**Results for point defects in crystals that contain tellurium: change in volume per atom and distance to the site's neighbours**

For 19 point defects in crystals that contain tellurium, the table gives the change in volume per atom and distance to the site's neighbours as calculated with PBEsol. The calculations were run in the unnamed plane-wave code.

\begin{tabular}{lrrrr}
\hline
crystal & crystal structure & defect & change in volume (\%) & mean distance to neighbours (Å) \\
\hline
In2GeTe & I-42d & Sb-doped, cell of 32 atoms & 1.97 & 2.82 \\
PdTe2 & CdI2 type & 8.33\% I & 1.19 & 2.77 \\
Zn7TeSe2S4 & R3m & Ga-doped, cell of 42 atoms & 1.09 & 2.53 \\
ZnBeTe2 & I-42d & Ga-doped, cell of 32 atoms & 1.04 & 2.75 \\
Al2CuAgTe4 & I-42m & Ge-doped, cell of 32 atoms & 0.73 & 2.75 \\
Pb4TeS3 & Amm2 & I-doped, cell of 32 atoms & 0.62 & 3.24 \\
PdPtTe4 & P2/m & Au-doped, cell of 24 atoms & 0.48 & 2.80 \\
ZnInAsTe & R3m & Bi-doped, cell of 28 atoms & 0.17 & 2.70 \\
Mg2AlAgTe4 & I-42m & Sb-doped, cell of 40 atoms & 0.08 & 2.73 \\
ZnCd4Te4Se & I-4m2 & Ga-doped, cell of 50 atoms & 0.02 & 2.71 \\
Ga2Ag2TeS3 & C2 & P-doped, cell of 32 atoms & -0.06 & 2.36 \\
Ga2Ag2Te3S & C2 & Sb-doped, cell of 32 atoms & -0.11 & 2.66 \\
RuTeSe & Pmn2\_1 & As-doped, cell of 24 atoms & -0.13 & 2.52 \\
ScTe & NiAs type & Ti-doped, +1\% biaxial strain in the (0001) plane, cell of 36 atoms & -0.42 & 2.86 \\
Sn3PbTe4 & Cmmm & Cu-doped, cell of 32 atoms & -1.31 & 2.96 \\
Ge2Sn4Te3Se3 & Pm & Au-doped, cell of 24 atoms & -1.78 & 2.93 \\
Zn5CdTeSe5 & Cm & 20\% Cu & -2.25 & 2.39 \\
ZnSnTeSe & R3m & In-doped, cell of 28 atoms & -2.54 & 2.94 \\
CdHg4Te5 & I-4m2 & Cu-doped, cell of 30 atoms & -2.57 & 2.55 \\
\hline
\end{tabular}

For these crystals, the change in volume per atom does not follow the distance to the site's neighbours in any clear way. If only the 3 crystals that contain tin are considered, the mean change in volume per atom is −1.88 %. The remaining crystals give a mean of 0.12 %.